**Calculated maximum gap near the Fermi level, change in volume per atom and substitution energy of point defects in crystals that contain copper**

This section treats 10 point defects in crystals that contain copper. The table gives their maximum gap near the Fermi level, change in volume per atom and substitution energy, each computed with PBEsol in VASP.

```
crystal    crystal structure                      defect  max. gap near the Fermi level (eV)  change in volume (%)  substitution energy (eV)
ZnCu2GeS4              I-42m  In-doped, cell of 40 atoms                                0.45                 1.284                      -0.2
CuI              zinc blende   S-doped, cell of 32 atoms                                1.24                -2.711                       0.0
Cu2ZnSnS4              I-42m  Lu-doped, cell of 32 atoms                                0.21                 0.588                      -2.7
Cu2HgBr4               I-42m  Ag-doped, cell of 35 atoms                                0.28                -1.061                       0.1
AlGaCu2O4              P-3m1  Pb-doped, cell of 32 atoms                                0.31                 5.987                       5.1
MgCuO2                P2_1/m  Ga-doped, cell of 32 atoms                                0.75                 0.530                      -2.8
Cu2O                   Pn-3m   N-doped, cell of 24 atoms                                0.57                -0.443                       2.3
ScGaCu2O4              P-3m1  Zn-doped, cell of 32 atoms                                1.58                 0.747                       1.7
CuSbS2                  Pnma  In-doped, cell of 32 atoms                                0.21                 1.926                       1.0
AlInCu2O4               R-3m  Zn-doped, cell of 32 atoms                                0.65                 2.125                       4.1
```

The 3 crystals that contain sulfur have a mean maximum gap near the Fermi level of 0.29 eV, the others one of 0.77 eV. The data reveal no systematic link between the change in volume per atom and the maximum gap near the Fermi level. The defects are neutral, and their energies refer to atoms exchanged with the pure elements.